We used VASP 6.6.1 with HSE06 to calculate the ionisation energy, electron affinity and band gap of 11 films with (10-11) faces, and the table summarizes what came out.

```json
[
  {"crystal": "La2O3(10-11)", "crystal structure": "P-3m1", "film": "8.9 Å", "ionisation energy (eV)": 2.957, "electron affinity (eV)": 0.9, "band gap (eV)": 2.10},
  {"crystal": "SrMg2As2(10-11)", "crystal structure": "P-3m1", "film": "16.9 Å", "ionisation energy (eV)": 4.150, "electron affinity (eV)": 2.1, "band gap (eV)": 2.05},
  {"crystal": "SrTa2O6(10-11)", "crystal structure": "P-31m", "film": "10.4 Å", "ionisation energy (eV)": 8.188, "electron affinity (eV)": 2.2, "band gap (eV)": 5.95},
  {"crystal": "CaSnO3(10-11)", "crystal structure": "R-3", "film": "18.2 Å", "ionisation energy (eV)": 6.053, "electron affinity (eV)": 2.3, "band gap (eV)": 3.78},
  {"crystal": "Sc6TeO12(10-11)", "crystal structure": "R-3", "film": "11.8 Å", "ionisation energy (eV)": 7.195, "electron affinity (eV)": 2.5, "band gap (eV)": 4.68},
  {"crystal": "Hf2CN4(10-11)", "crystal structure": "P-3m1", "film": "14.2 Å", "ionisation energy (eV)": 6.244, "electron affinity (eV)": 2.5, "band gap (eV)": 3.70},
  {"crystal": "MgGeO3(10-11)", "crystal structure": "R-3", "film": "16.4 Å", "ionisation energy (eV)": 7.053, "electron affinity (eV)": 2.7, "band gap (eV)": 4.33},
  {"crystal": "GaSiO3(10-11)", "crystal structure": "P-31m", "film": "10.1 Å", "ionisation energy (eV)": 7.841, "electron affinity (eV)": 3.1, "band gap (eV)": 4.77},
  {"crystal": "TiZnO3(10-11)", "crystal structure": "R-3", "film": "16.7 Å", "ionisation energy (eV)": 7.753, "electron affinity (eV)": 3.1, "band gap (eV)": 4.63},
  {"crystal": "Si(10-11)", "crystal structure": "P6_3/mmc", "film": "13.2 Å, H-capped", "ionisation energy (eV)": 4.921, "electron affinity (eV)": 3.6, "band gap (eV)": 1.35},
  {"crystal": "ZnGeO3(10-11)", "crystal structure": "R-3", "film": "16.5 Å", "ionisation energy (eV)": 8.145, "electron affinity (eV)": 4.5, "band gap (eV)": 3.61}
]
```

Of all the crystals listed, SrTa2O6(10-11) has the largest band gap (5.95 eV) and Si(10-11) the smallest (1.35 eV). On the whole, crystals with a higher ionisation energy also tend to have a larger band gap, although the trend is not without exceptions. A counterexample is ZnGeO3(10-11), whose ionisation energy (8.145 eV) is higher than that of Sc6TeO12(10-11) (7.195 eV) but whose band gap (3.61 eV) is smaller than the value for Sc6TeO12(10-11) (4.68 eV). Although the ionisation energy is almost identical for SrTa2O6(10-11) (8.188 eV) and ZnGeO3(10-11) (8.145 eV), the band gap is 5.95 eV for the former and 3.61 eV for the latter.